PET-OMat-S calculations in UPET give the minimum optical phonon frequency and transverse speed of sound of the 8 crystals that contain nickel listed here.

| crystal | min. optical phonon at Γ (cm⁻¹) | transverse speed of sound (km/s) |
|---|---|---|
| AlGaNiRu (P4mm) | 140 | 3.166 |
| ZnGa4Ni (C2/m) | 53 | 1.923 |
| ScZnNi (Cmcm) | 110 | 2.765 |
| NiRuSi2 (P2_1) | 133 | 3.559 |
| CoNi2Cu (C2/m) | 133 | 3.011 |
| Ni2PBr (P-4m2) | 106 | 1.586 |
| NiPtRu2 (Cmmm) | 66 | 3.019 |
| Na4NiPdAs4 (C2/m) | 50 | 1.843 |

The highest minimum optical phonon frequency in the table belongs to AlGaNiRu, 140 cm⁻¹, the lowest to Na4NiPdAs4, 50 cm⁻¹. In most cases, the crystals with the higher minimum optical phonon frequency also have the higher transverse speed of sound. Exceptions exist. For ScZnNi, the minimum optical phonon frequency is 110 cm⁻¹ and the transverse speed of sound 2.765 km/s, for NiPtRu2 they are 66 cm⁻¹ and 3.019 km/s, so the minimum optical phonon frequency of ScZnNi is higher while its transverse speed of sound is lower. Ni2PBr is a further exception: its minimum optical phonon frequency is higher than that of ZnGa4Ni (106 cm⁻¹ against 53 cm⁻¹), yet its transverse speed of sound is lower (1.586 km/s against 1.923 km/s).